Listed here are 9 point defects in crystals that contain sulfur together with their distance to the site's neighbours, maximum gap near the Fermi level, maximum atomic spin moment and change in volume per atom, each obtained from an rVV10 calculation in the unnamed plane-wave code.

```
crystal  crystal structure                                        defect  mean distance to neighbours (Å)  max. gap near the Fermi level (eV)  max. spin moment of an atom (μB)  change in volume (%)
HfS2             CdI2 type                    Re-doped, cell of 27 atoms                            2.483                                0.39                               1.8                  −1.6
ZrS3                P2_1/m  25% V, +2% biaxial strain in the (001) plane                            2.577                                0.65                               1.1                  −1.4
SiS2                  Ibam                     V-doped, cell of 36 atoms                            2.230                                0.69                               0.9                   0.0
SnS2             CdI2 type                    Ru-doped, cell of 27 atoms                            2.423                                0.62                               0.8                  −3.2
ZrS2             CdI2 type                    Ge-doped, cell of 27 atoms                            2.869                                0.54                               0.6                  −0.3
Sb2S3                 Pnma                    Ni-doped, cell of 40 atoms                            2.339                                0.40                               0.5                  −1.0
As2S3               P2_1/c                    Cd-doped, cell of 40 atoms                            2.594                                1.14                               0.3                  −0.1
GaS                   R-3m                    Ge-doped, cell of 28 atoms                            2.513                                0.50                               0.1                   1.2
GeS2              P4_2/nmc                    In-doped, cell of 54 atoms                            2.486                                0.69                               0.1                   1.1
```

Sorting the table by change in volume per atom shows the maximum atomic spin moment changing in the opposite direction in most cases, if not in all. Not every pair follows it, however. For V-doped SiS2 the change in volume per atom is 0.0 % and for Ni-doped Sb2S3 it is −1.0 %, so V-doped SiS2 has the larger change in volume per atom, but its maximum atomic spin moment of 0.9 μB is larger than the 0.5 μB found for Ni-doped Sb2S3.